Calculated formation energy and density of crystals of space group P4/mmm

The table below lists the formation energy and density of 8 crystals of space group P4/mmm, calculated with PET-OMAD-S in UPET. Unlike the other columns, the mean atomic mass is simply worked out from the formula.

| crystal | mean atomic mass (u) | formation energy (eV/atom) | density (g/cm³) |
|---|---|---|---|
| InAu | 156 | -0.110 | 12.98 |
| Pb2SeS | 131 | -0.529 | 8.05 |
| HgSnSe2 | 119 | -0.291 | 8.20 |
| CsSnI2Cl | 108 | -1.207 | 4.34 |
| Cs2CuBiBr6 | 102 | -1.142 | 5.01 |
| K3I2Br | 75 | -1.620 | 3.53 |
| Si2GeSn | 62 | 0.299 | 5.23 |
| VMoN2 | 44 | -0.686 | 7.86 |

As a rule, the density tends to be higher where the formation energy is higher. Against the tendency, the density of Si2GeSn is lower than that of Pb2SeS (5.23 g/cm³ against 8.05 g/cm³), even though Si2GeSn has the higher formation energy (0.299 eV/atom against -0.529 eV/atom). Si2GeSn has the highest formation energy in the table, 0.299 eV/atom, and K3I2Br the lowest, -1.620 eV/atom.